### Calculated minimum direct gap and density for crystals of space group Cmmm that contain oxygen

This table holds calculated minimum direct gap and density for 9 crystals of space group Cmmm that contain oxygen. The calculations used r2SCAN and were run in VASP 6.6.1.

| crystal | minimum direct gap (eV) | density (g/cm³) |
|---|---|---|
| ZrGe3O8 | 0.53 | 6.106 |
| WMoO6 | 0.53 | 5.201 |
| Bi4TeSeO4 | 1.31 | 9.390 |
| GeSn3O8 | 1.67 | 6.770 |
| LaNbO4 | 2.80 | 5.549 |
| Sr3ZrTi2O9 | 2.87 | 5.151 |
| ZrHf2Pb3O9 | 2.92 | 9.501 |
| Sr3HfTi2O9 | 2.92 | 5.976 |
| Ca3CdO4 | 3.45 | 4.505 |

A pair with almost equal minimum direct gap is Sr3ZrTi2O9 and ZrHf2Pb3O9, at 2.87 eV and 2.92 eV. Their density differs clearly, at 5.151 g/cm³ and 9.501 g/cm³. I see no clear connection between the minimum direct gap and the density of these crystals.

I note that some of these crystals exist only on paper, and the calculations do not tell whether they can be made.